## Films that contain tantalum: density of states near the Fermi level, work function and surface energy

Each row is one of 11 films that contain tantalum. The columns hold density of states near the Fermi level, work function and surface energy. The values come from PBEsol calculations run in VASP 6.6.1.

| crystal | crystal structure | film | DOS within 0.2 eV of the Fermi level (states/eV per atom) | work function (eV) | surface energy (J/m²) |
|---|---|---|---|---|---|
| HfTa(11-20) | R-3m | 10.6 Å | 1.40 | 3.542 | 2.11 |
| TaCo2(10-10) | P6_3/mmc | 12.2 Å | 1.38 | 4.385 | 3.10 |
| TaW6(10-10) | R-3 | 3.4 Å | 1.19 | 4.703 | 3.68 |
| TiTaMo2(010) | Imm2 | 8.9 Å | 1.04 | 4.604 | 2.71 |
| TaVC(11-20) | P3m1 | 6.0 Å | 0.99 | 3.644 | 3.72 |
| Ta2Si(101) | I4/mcm | 5.8 Å | 0.86 | 3.995 | 2.85 |
| Ta2Nb2C3(11-20) | R3m | 7.8 Å | 0.65 | 3.919 | 3.59 |
| Ta3SiGe5(001) | C2 | 13.4 Å | 0.63 | 4.431 | 1.98 |
| TaMo3N4(10-10) | P-3m1 | 4.9 Å | 0.46 | 4.407 | 1.51 |
| Ta2GaC(10-10) | P6_3/mmc | 13.4 Å | 0.43 | 4.283 | 3.09 |
| Ta2WN3(10-10) | P-62m | 17.9 Å | 0.42 | 4.653 | 2.72 |

No clear trend links surface energy and density of states near the Fermi level in these data. Compare TaCo2(10-10) with Ta2GaC(10-10). Their surface energies nearly match, at 3.10 J/m² and 3.09 J/m². Their densities of states near the Fermi level do not, at 1.38 states/eV per atom and 0.43 states/eV per atom.